## Computed band gap, density and mean nearest-neighbour distance for crystals that contain selenium

The 6 crystals that contain selenium in the table below were treated with PBEsol in SIESTA, and their calculated band gap, density and mean nearest-neighbour distance are listed. The mean atomic mass is not a calculated quantity but follows directly from the chemical formula.

```
crystal,mean atomic mass (u),band gap (eV),density (g/cm³),mean nearest-neighbour distance (Å)
GeSnSe2 (P4/mmm),87.3,0.0,5.85,2.915
MgZnSe2 (P6_3mc),61.9,1.7,4.14,2.495
LiGaSe2 (P-4m2),58.7,1.3,4.21,2.457
Li2Ga2Te3Se (Fmm2),76.9,0.5,4.60,2.546
Cd2Sn5PbTe6Se2 (Fmmm),121.8,0.0,6.85,3.035
SnPbSe2 (R-3m),121.0,0.0,7.23,3.013
```

The density broadly decreases as the band gap increases across the table. Averaged over the 3 crystals that contain tin, the band gap is 0.0 eV. For the other crystals the mean is 1.2 eV.